Here we have 7 films with (001) faces, and for each one the table lists the ionisation energy, minimum direct gap, surface energy and electron affinity, which we calculated with PBE in CP2K 2026.2.

```
crystal      crystal structure    film  ionisation energy (eV)  minimum direct gap (eV)  surface energy (J/m²)  electron affinity (eV)
MgF2(001)               rutile   9.3 Å                     8.0                    6.145                  0.937                     1.8
ZnF2(001)               rutile   6.3 Å                     8.3                    4.005                  0.538                     4.5
CaMoO4(001)             I4_1/a   8.7 Å                     7.6                    3.200                  0.425                     4.4
NbInO4(001)               P2/c  10.4 Å                     6.8                    2.512                  1.071                     4.3
ZnSnO3(001)               C2/m  12.0 Å                     7.6                    1.514                  0.573                     6.2
PbSe(001)            rock salt   6.2 Å                     4.5                    1.237                  0.136                     3.3
SnTe(001)            rock salt  19.2 Å                     4.3                    0.498                  0.140                     3.8
```

Now compare minimum direct gap with ionisation energy: crystals with a larger minimum direct gap mostly have a higher ionisation energy too. Not every crystal fits, though. MgF2(001) has a minimum direct gap of 6.145 eV against 4.005 eV for ZnF2(001), but its ionisation energy, at 8.0 eV, is lower than the 8.3 eV of ZnF2(001). Among these crystals, MgF2(001) has the largest minimum direct gap, 6.145 eV, while SnTe(001) has the smallest, 0.498 eV.